**Results for point defects in crystals that contain lead: change in volume per atom and distance to the site's neighbours**

Listed below are the change in volume per atom and distance to the site's neighbours of 10 point defects in crystals that contain lead, as calculated with PBEsol using VASP.

```
crystal,crystal structure,defect,change in volume (%),mean distance to neighbours (Å)
Pb4TeSe3,Pm-3m,"Al-doped, cell of 32 atoms",-0.5,2.9834
SnPb4Se5,R-3m,8.33% Sb,-0.6,2.9199
PbTe,rock salt,"Al-doped, cell of 32 atoms",-1.6,3.0005
PbSe,I4/mmm,"25% Au, +1% biaxial strain in the (001) plane",-5.4,2.9568
Pb2CBr2O3,P4/mbm,"Te-doped, cell of 32 atoms",0.9,3.5419
SnPbTeSe,R3m,"I-doped, cell of 28 atoms",1.2,3.3393
SiSn2Pb,Pmm2,25% In,-1.8,2.7082
Pb2SeS,C2/m,25% Al,-9.5,2.5733
Ag5Pb2O6,P-31m,25% As,-3.3,1.8829
MgSn2Pb3Se6,P3m1,16.7% Sb,-0.6,2.8980
```

Where the change in volume per atom is larger, the distance to the site's neighbours is mostly larger too. This trend is not followed by SiSn2Pb with 25% In and PbSe with 25% Au. For SiSn2Pb with 25% In, the change in volume per atom is −1.8 % and the distance to the site's neighbours is 2.7082 Å, while for PbSe with 25% Au they are −5.4 % and 2.9568 Å. Thus the change in volume per atom of SiSn2Pb with 25% In is larger, but its distance to the site's neighbours is smaller.